Lattice parameter a and density of crystals of space group Pm-3m that contain sulfur

For 8 crystals of space group Pm-3m that contain sulfur, the lattice parameter a and density were calculated with revTPSS in VASP 6.6.1. The results are listed in the table below.

| crystal | a (Å) | density (g/cm³) |
|---|---|---|
| Cd4SeS3 | 5.52 | 6.18 |
| Mg4SO3 | 4.56 | 3.11 |
| Sn4SeS3 | 5.84 | 5.41 |
| Pb4TeS3 | 6.11 | 7.66 |
| Sr4SeS3 | 6.11 | 3.83 |
| Pb4Te3S | 6.38 | 7.97 |
| Yb4S3O | 5.45 | 8.25 |
| Yb4SO3 | 5.00 | 10.28 |

Pb4Te3S has the largest lattice parameter a in the table (6.38 Å). The smallest lattice parameter a is found for Mg4SO3 (4.56 Å). The table shows no clear relation between lattice parameter a and density. Of the crystals in the table, 3 contain oxygen. Their mean lattice parameter a is 5.00 Å, against 5.99 Å for the remaining crystals.